Lattice parameter a, shear modulus and elastic constant C44 of crystals with the rutile structure

I calculated the lattice parameter a, shear modulus and elastic constant C44 of 7 crystals with the rutile structure with PET-OMat-S, using UPET, and collected the results in the following table.

| crystal | a (Å) | shear modulus (GPa) | C44 (GPa) |
|---|---|---|---|
| SiO2 | 4.237 | 195.91 | 228.8 |
| TiO2 | 4.652 | 110.51 | 116.4 |
| RuO2 | 4.504 | 108.14 | 115.8 |
| HfO2 | 4.862 | 100.07 | 103.5 |
| ZrO2 | 4.903 | 85.74 | 91.2 |
| NbO2 | 4.997 | 94.20 | 81.6 |
| MgH2 | 4.507 | 33.59 | 33.9 |

Crystals with a higher elastic constant C44 tended to have a higher shear modulus as well. The trend was broken by ZrO2 and NbO2: although the elastic constant C44 of ZrO2 (91.2 GPa) was higher than that of NbO2 (81.6 GPa), its shear modulus (85.74 GPa) was lower than that of NbO2 (94.20 GPa).

SiO2 came out with the highest shear modulus, 195.91 GPa, and MgH2 with the lowest shear modulus, 33.59 GPa. For TiO2 110.51 GPa, ZrO2 85.74 GPa, HfO2 100.07 GPa, where one element was exchanged for the one below it in its group, the shear modulus showed no steady trend.